### Calculated birefringence, density, lattice parameter c and refractive index across crystals of space group I-42m that contain nitrogen

Calculations with PBEsol in the unnamed plane-wave code supply the birefringence, density, lattice parameter c and refractive index of the 6 crystals of space group I-42m that contain nitrogen gathered in the following table.

| crystal | birefringence, extraordinary less ordinary index | density (g/cm³) | c (Å) | long-wavelength refractive index |
|---|---|---|---|---|
| Al4CN2O | -0.01 | 3.14 | 8.98 | 2.3 |
| ZnGa2SiN4 | -0.01 | 5.57 | 8.64 | 2.4 |
| Ga4CN2O | 0.00 | 5.91 | 9.20 | 2.5 |
| BeAl2SiN4 | 0.00 | 3.24 | 8.46 | 2.2 |
| ZnGa2GeN4 | 0.01 | 6.11 | 8.88 | 2.5 |
| HfZnGa2N4 | 0.06 | 7.42 | 9.44 | 2.6 |

A higher refractive index is, for the most part, accompanied by a higher density. For Al4CN2O, the refractive index of 2.3 exceeds the 2.2 of BeAl2SiN4, yet its density is lower, 3.14 g/cm³ against 3.24 g/cm³, contrary to the trend.